**Band gaps in crystals of space group Cm that contain sulfur, calculated values**

The table holds 7 crystals of space group Cm that contain sulfur. It lists their band gaps. CP2K was used to compute these with PBE. Before these calculations, the structures had been relaxed with PBEsol. The mean atomic mass is a property of the formula. The calculations do not produce it.

```
crystal,band gap (eV),mean atomic mass (u)
Li3V3SeS5,0.0,34.4
Zn2SO,1.3,44.7
Mg4Se3S,2.7,45.8
TiSn3Se2S6,0.2,62.9
ZrSn3Se2S6,0.3,66.5
HfSn3Se2S6,0.4,73.7
Sn5Te2Se2S,0.0,103.9
```

- In the series TiSn3Se2S6 0.2 eV, ZrSn3Se2S6 0.3 eV, HfSn3Se2S6 0.4 eV, one element moves down its group. The band gap increases every time.
- The band gap and the mean atomic mass seem unrelated in this set.
- The 4 crystals that contain tin have a mean band gap of 0.2 eV. The remaining crystals average 1.3 eV.